## Density of states near the Fermi level and work function across sheets that contain selenium

Here we have 11 sheets that contain selenium, and the table gives their density of states near the Fermi level and work function as we calculate them with rev-vdW-DF2 in VASP. The structures we start from come out of an earlier relaxation with PBE+D3(BJ), not with the method used here.

\begin{tabular}{lrrr}
\hline
crystal & form & DOS within 0.2 eV of the Fermi level (states/eV per atom) & work function (eV) \\
\hline
HfTaSe4 & single layer & 0.371 & 4.986 \\
ZrMoTe2Se2 & single layer & 0.430 & 4.995 \\
TaSnSe4 & 2 layers & 0.406 & 5.553 \\
NbWSeS3 & 2 layers & 0.565 & 6.105 \\
TaSe2 & 2 layers & 0.535 & 4.982 \\
ReMoSe4 & single layer & 0.428 & 4.559 \\
ZrTeSe & single layer & 0.267 & 5.108 \\
NbSe2 & single layer & 0.893 & 5.717 \\
TiSn2Se6 & single layer & 0.369 & 6.054 \\
TiSe2 & 5 layers & 0.317 & 5.532 \\
VSe2 & 2 layers & 0.737 & 5.259 \\
\hline
\end{tabular}

Work function goes up and down with no clear relation to density of states near the Fermi level in these crystals. With 0.371 states/eV per atom for HfTaSe4 and 0.369 states/eV per atom for TiSn2Se6, the density of states near the Fermi level barely differs, yet we get 4.986 eV and 6.054 eV for the work function. Of all these crystals, ZrTeSe shows the lowest density of states near the Fermi level at 0.267 states/eV per atom, while NbSe2 reaches 0.893 states/eV per atom, the highest density of states near the Fermi level here.